The calculations used PBE as implemented in VASP 6.6.1. They were carried out for 6 crystals of space group Immm that contain tin. The table gives the resulting formation energy and volume per atom. The mean atomic mass depends only on the formula. It is not an output of the calculations. The volumes here come from PBE. They are usually slightly larger than measured, so the densities are slightly too low.

```
crystal,formation energy (eV/atom),mean atomic mass (u),volume per atom (Å³)
Mg2SnO3,-1.92,35.9,12.21
Mg2SnS3,-1.01,43.9,20.53
Mg2SnSe3,-0.92,67.4,23.52
Mg2SnTe3,-0.61,91.7,28.94
La3Ni4Sn4,-0.56,102.4,22.87
Tb6Ni2Sn,-0.40,132.2,25.74
```

Every crystal holds the same rank in mean atomic mass as in formation energy. The highest formation energy in the table belongs to Tb6Ni2Sn, with -0.40 eV/atom. The lowest belongs to Mg2SnO3, with -1.92 eV/atom.